The table holds calculated mean nearest-neighbour distance, basal-plane thermal expansion coefficient at 300 K, density and elastic constant C13 for 13 crystals of space group R-3m. All runs used PET-OMAD-S in UPET.

| crystal | mean nearest-neighbour distance (Å) | basal-plane thermal expansion coefficient at 300 K (×10⁻⁶/K) | density (g/cm³) | C13 (GPa) |
|---|---|---|---|---|
| Al4C3 | 1.97 | 5.6 | 2.973 | 53.65 |
| HfTaC2 | 2.24 | 6.5 | 13.839 | 179.85 |
| ZrTiN2 | 2.17 | 8.1 | 6.582 | 181.39 |
| ZrHfN2 | 2.25 | 8.9 | 10.672 | 190.25 |
| GaAlN2 | 2.05 | 9.3 | 5.848 | 96.17 |
| NaYO2 | 2.34 | 9.7 | 4.362 | 33.56 |
| Y2ScGaN4 | 2.28 | 11.3 | 5.913 | 94.75 |
| KScO2 | 2.28 | 12.3 | 3.588 | 40.31 |
| MgZnO2 | 2.11 | 14.7 | 5.296 | 97.40 |
| LiYTe2 | 3.00 | 20.3 | 5.297 | 14.83 |
| K4BeP2 | 2.72 | 38.8 | 1.725 | 7.22 |
| K4HgP2 | 2.89 | 42.0 | 2.862 | 8.92 |
| NaHF2 | 1.44 | 48.9 | 2.125 | 26.88 |

As a rule, the basal-plane thermal expansion coefficient at 300 K is smaller where the elastic constant C13 is higher, with some exceptions. ZrHfN2 and Al4C3 do not fit the tendency. With 190.25 GPa against 53.65 GPa, ZrHfN2 has the higher elastic constant C13, while its basal-plane thermal expansion coefficient at 300 K of 8.9 ×10⁻⁶/K is larger than the 5.6 ×10⁻⁶/K of Al4C3. The crystals that contain potassium, 3 in number, average 31.0 ×10⁻⁶/K in basal-plane thermal expansion coefficient at 300 K, while the rest average 14.3 ×10⁻⁶/K.